Selected crystals of space group Cmm2: calculated mean nearest-neighbour distance and maximum zone-centre phonon frequency without LO shift

The table lists the mean nearest-neighbour distance and maximum zone-centre phonon frequency without LO shift of 8 crystals of space group Cmm2, calculated with EAM in LAMMPS 22 Jul 2025. Unlike the other columns, the mean atomic mass requires no calculation beyond the formula.

```
crystal    mean nearest-neighbour distance (Å)  mean atomic mass (u)  max. phonon at Γ, no LO shift (cm⁻¹)
Ta5W3                                   2.7769                   182                                   207
TaAgW2                                  2.7457                   164                                   211
Pd5Pt3                                  2.7345                   140                                   218
TaW2Mo3                                 2.7337                   139                                   271
W3Mo5                                   2.7340                   129                                   277
Co7Cu                                   2.5010                    60                                   316
Al5Cu4Ag3                               2.5892                    59                                   305
FeCo7                                   2.5007                    59                                   317
```

A higher maximum zone-centre phonon frequency without LO shift mostly goes with a smaller mean nearest-neighbour distance in these crystals. A deviation: W3Mo5 has maximum zone-centre phonon frequency without LO shift 277 cm⁻¹ and mean nearest-neighbour distance 2.7340 Å, while TaW2Mo3 has maximum zone-centre phonon frequency without LO shift 271 cm⁻¹ and mean nearest-neighbour distance 2.7337 Å. Although the maximum zone-centre phonon frequency without LO shift of W3Mo5 is higher, its mean nearest-neighbour distance is larger. Of the crystals listed, Ta5W3 has the largest mean nearest-neighbour distance (2.7769 Å) and FeCo7 the smallest (2.5007 Å).